**Maximum shift of a host atom, outward shift of the neighbours and defect formation energy for a set of point defects in crystals that contain silicon**

For 17 point defects in crystals that contain silicon, the maximum shift of a host atom, outward shift of the neighbours and defect formation energy were calculated with the unnamed plane-wave code at the r2SCAN level and are given in the table.

| crystal | crystal structure | defect | max. shift of a host atom (Å) | mean outward shift of neighbours (Å) | defect formation energy (eV) |
|---|---|---|---|---|---|
| MgSiO3 | R3c | Si-on-Mg antisite, cell of 40 atoms | 0.210 | 0.056 | 6.60 |
| SiC | P6_3mc | Si vacancy (site 1 of 2), cell of 31 atoms | 0.243 | 0.219 | 6.57 |
| TiSiC2 | Cm | Si vacancy (site 4 of 5), cell of 39 atoms | 1.654 | 0.712 | 6.01 |
| HfNi2Si2 | I4/mmm | Hf vacancy, cell of 24 atoms | 0.071 | 0.000 | 3.95 |
| Si4GeC | P3m1 | Si vacancy (next to 1 Ge and 3 Si), cell of 23 atoms | 0.350 | −0.280 | 2.42 |
| YAlRu3Si | P-6m2 | Ru-on-Al antisite, cell of 36 atoms | 0.049 | −0.004 | 2.21 |
| NiPdSi2 | Pmn2_1 | Ni vacancy, cell of 31 atoms | 0.119 | −0.026 | 1.98 |
| SiGeSn2 | P3m1 | Ge vacancy (next to 3 Si and 1 Sn), cell of 31 atoms | 2.046 | −0.512 | 1.96 |
| Ru4Si3Ge | R3 | Ru vacancy (next to 1 Ge, 6 Ru and 6 Si), cell of 31 atoms | 0.210 | −0.058 | 1.64 |
| V2Mo8Si3Ge3 | C2 | Mo vacancy (9-fold site), cell of 31 atoms | 0.234 | −0.054 | 1.56 |
| CoNi3MoSi7 | R3m | Mo-on-Si antisite (site 7 of 7), cell of 36 atoms | 0.105 | 0.086 | 1.27 |
| LiRh2Si2 | P4/mbm | Si vacancy, cell of 29 atoms | 0.604 | −0.103 | 1.06 |
| BaSi2 | CdI2 type | Si vacancy, cell of 53 atoms | 0.282 | −0.167 | 0.98 |
| HfTiMo2Si4 | C2/m | Mo-on-Ti antisite, cell of 32 atoms | 0.100 | −0.001 | 0.98 |
| HfSi2 | Cmcm | Si vacancy (next to 4 Hf and 4 Si), cell of 29 atoms | 0.073 | 0.004 | 0.66 |
| SiGe4Sn3 | Cm | Sn-on-Si antisite, cell of 32 atoms | 0.214 | 0.158 | 0.07 |
| Si3Ge6SnPb2 | P31m | Pb-on-Si antisite (next to 3 Ge and 1 Pb), cell of 36 atoms | 0.251 | 0.217 | 0.04 |

The maximum shift of a host atom is largest for the Ge vacancy in SiGeSn2 (2.046 Å) and smallest for the Ru-on-Al antisite in YAlRu3Si (0.049 Å). The values show no clear connection between maximum shift of a host atom and outward shift of the neighbours. Of the crystals in the table, 3 contain tin. Their mean maximum shift of a host atom is 0.837 Å, while that of the others is 0.307 Å.